### Table of surface energy and mean nearest-neighbour distance for films with (10-10) faces

13 films with (10-10) faces were calculated with MACE-MPA-0 in MACE. The table gives their surface energy and mean nearest-neighbour distance.

```
crystal	crystal structure	film	surface energy (J/m²)	mean nearest-neighbour distance (Å)
HfTi2C3(10-10)	P-3m1	5.5 Å	3.7	2.004
Ta2NbC3(10-10)	P-3m1	10.9 Å	2.9	2.137
Ru(10-10)	hcp	7.0 Å	2.9	2.640
HfRe2(10-10)	P6_3/mmc	4.5 Å	2.7	2.646
Tc(10-10)	hcp	4.7 Å	2.6	2.614
Fe2Si(10-10)	P-3m1	6.7 Å	2.3	2.364
Sc2VN3(10-10)	P-3m1	10.5 Å	2.0	2.062
MgZnO2(10-10)	R-3m	4.3 Å	1.8	1.924
Ni2Pd(10-10)	CdI2 type	4.6 Å	1.8	2.415
CuPt(10-10)	R-3m	5.5 Å	1.7	2.593
Co2NiSi6(10-10)	P-3m1	9.8 Å	1.6	2.285
Al2Ni(10-10)	P-3m1	12.0 Å	1.1	2.394
NiAs(10-10)	NiAs type	12.5 Å	0.8	2.418
```

No clear relation between mean nearest-neighbour distance and surface energy appears in this table. 4 entries contain nickel. Their surface energy averages 1.3 J/m², compared with 2.5 J/m² for the others.